The table below lists the mean nearest-neighbour distance, elastic constant C33, elastic constant C11 and c-axis lattice thermal conductivity at 300 K of 7 crystals of space group I-4. All values were calculated with PET-OMAD-S in UPET.

| crystal | mean nearest-neighbour distance (Å) | C33 (GPa) | C11 (GPa) | c-axis lattice thermal conductivity at 300 K (W/(m K)) |
|---|---|---|---|---|
| Si9C | 2.13 | 173.86 | 176.79 | 56.97 |
| BAsO4 | 1.51 | 106.10 | 118.10 | 38.74 |
| MgGa2GeN4 | 1.92 | 249.26 | 239.25 | 68.87 |
| MgAl2GeN4 | 1.91 | 258.23 | 252.83 | 74.73 |
| Si9Sn | 2.37 | 123.87 | 131.18 | 21.71 |
| GaInB2N4 | 1.71 | 295.66 | 421.52 | 26.81 |
| BPS4 | 1.94 | 70.76 | 90.12 | 17.03 |

The highest elastic constant C33 in the table is found for GaInB2N4 (295.66 GPa), and the lowest elastic constant C33 for BPS4 (70.76 GPa). Sorting by elastic constant C33 and sorting by elastic constant C11 give exactly the same order here.